# Calculated minimum direct gaps of crystals of space group P-3m1

The calculations cover 7 crystals of space group P-3m1. They were run with MS2 in VASP 6.6.1. The table collects the resulting minimum direct gaps. The atomic positions and cells had already been relaxed with PBEsol. Mean atomic mass needs no calculation of the crystal. The formula fixes it.

| crystal | mean atomic mass (u) | minimum direct gap (eV) |
|---|---|---|
| LaY2N3 | 59.8 | 0.46 |
| Ce2SnO6 | 55.0 | 1.86 |
| Sc2O3 | 27.6 | 4.37 |
| BaCd2As2 | 102.4 | 0.59 |
| LuY2N3 | 65.8 | 0.76 |
| Y2ScN3 | 44.1 | 0.84 |
| ScGa2InO6 | 39.5 | 2.58 |

Look at the mean atomic mass and the minimum direct gap side by side. Where the mean atomic mass is higher, the minimum direct gap is mostly smaller. Compare Ce2SnO6 with Y2ScN3. The mean atomic mass of Ce2SnO6 is higher, 55.0 u against 44.1 u. But the minimum direct gap of Ce2SnO6 is larger, 1.86 eV against 0.84 eV. The mean minimum direct gap is 2.94 eV for the 3 crystals that contain oxygen. It is 0.66 eV for the others. The largest minimum direct gap in the table is that of Sc2O3. The smallest is that of LaY2N3.